We calculated minimum direct gaps for 16 crystals of space group I-4m2 with mBJ in VASP, and the results are collected in the table below. The geometries were taken as relaxed with PBEsol, a different method from the one used for these results. Keep in mind that the mean atomic mass is taken from the formula rather than calculated.

| crystal | mean atomic mass (u) | minimum direct gap (eV) |
|---|---|---|
| Cd3Hg2Se5 | 113.3 | 1.102 |
| Zn4CdTe5 | 101.2 | 2.307 |
| MgHg4S5 | 98.7 | 1.154 |
| In3SbP2 | 88.0 | 0.732 |
| Ga3Sb2As | 87.9 | 0.774 |
| Al5Sb3As2 | 65.0 | 1.447 |
| Ga5As2P3 | 59.1 | 2.131 |
| Al2InAsP2 | 50.9 | 2.511 |
| ZrHf2SiO8 | 50.4 | 5.805 |
| Si2PbC3 | 49.9 | 1.785 |
| HfSiO4 | 45.1 | 5.530 |
| Sc2InN3 | 41.1 | 3.033 |
| HfSi2SnO8 | 40.1 | 4.308 |
| ZrHfSi2O8 | 37.8 | 6.098 |
| Zr2TiSiO8 | 32.2 | 4.546 |
| Si2GeC3 | 27.5 | 2.989 |

The largest minimum direct gap in the table belongs to ZrHfSi2O8, at 6.098 eV, and the smallest to In3SbP2, at 0.732 eV. In most cases a larger minimum direct gap goes along with a lower mean atomic mass. Compare ZrHf2SiO8 with Si2GeC3: ZrHf2SiO8 has the larger minimum direct gap, 5.805 eV against 2.989 eV, and still its mean atomic mass is higher, 50.4 u against 27.5 u. Crystals that contain oxygen (5 of them) average 5.257 eV in minimum direct gap, compared with 1.815 eV for the remainder.